The table below lists the transverse speed of sound, Young's modulus, formation energy and Poisson's ratio of 9 crystals of four elements, which we calculate with PET-OMat-S in UPET.

\begin{tabular}{lrrrr}
\hline
crystal & transverse speed of sound (km/s) & Young's modulus (GPa) & formation energy (eV/atom) & Poisson's ratio \\
\hline
ZnHg5Se5S (Pm) & 1.5 & 42.0 & -0.26 & 0.3388 \\
MgCdSeS (Cm) & 2.1 & 44.8 & -0.97 & 0.3478 \\
Ni3CuSn2Bi (Cm) & 1.8 & 82.4 & -0.03 & 0.3567 \\
Fe8Co4NiPd3 (Pmm2) & 1.9 & 84.3 & 0.02 & 0.3669 \\
MnAlInNi (P4mm) & 2.8 & 147.5 & -0.19 & 0.2642 \\
Ti3V3Si2Ge (P-62m) & 3.6 & 182.8 & -0.55 & 0.3053 \\
HfTi3Si4Ge4 (C2) & 3.7 & 209.3 & -0.45 & 0.2125 \\
TaWSi2Ge2 (C2) & 3.0 & 244.4 & -0.16 & 0.2663 \\
TaNbCN (Pma2) & 3.6 & 382.8 & -0.82 & 0.2933 \\
\hline
\end{tabular}

As a rule, where the transverse speed of sound is higher, the Young's modulus is higher too. One departure is seen for Ti3V3Si2Ge, whose transverse speed of sound of 3.6 km/s is higher than the 3.0 km/s of TaWSi2Ge2, while its Young's modulus of 182.8 GPa is lower than the 244.4 GPa of TaWSi2Ge2. For Young's modulus, the values run between 42.0 GPa for ZnHg5Se5S and 382.8 GPa for TaNbCN.